This table contains 7 crystals that contain vanadium. For each, the bulk modulus and degree of spin polarisation near the Fermi level were calculated with PBEsol in the unnamed code.

\begin{tabular}{lrrr}
\hline
crystal & structure & bulk modulus (GPa) & degree of spin polarisation (\%) \\
\hline
VMnB2 & Amm2 & 278 & 35 \\
Hf2TiVN4 & I4/mmm & 266 & 30 \\
VO2 & rutile & 248 & 82 \\
Ca2VMnO6 & P4/mmm & 182 & 32 \\
V6AlSn & Pm-3 & 173 & 9 \\
ZrVGe2 & P4/mmm & 116 & 28 \\
Sr2VReS6 & Fm-3m & 91 & 24 \\
\hline
\end{tabular}

- In the table, the bulk modulus of VMnB2 (278 GPa) is the highest, and that of Sr2VReS6 (91 GPa) the lowest.
- In most cases, a higher degree of spin polarisation near the Fermi level goes with a higher bulk modulus.
- The tendency does not hold for VO2 compared with VMnB2. Although the degree of spin polarisation near the Fermi level of VO2 is higher, at 82 % against 35 %, its bulk modulus of 248 GPa is lower than the 278 GPa of VMnB2.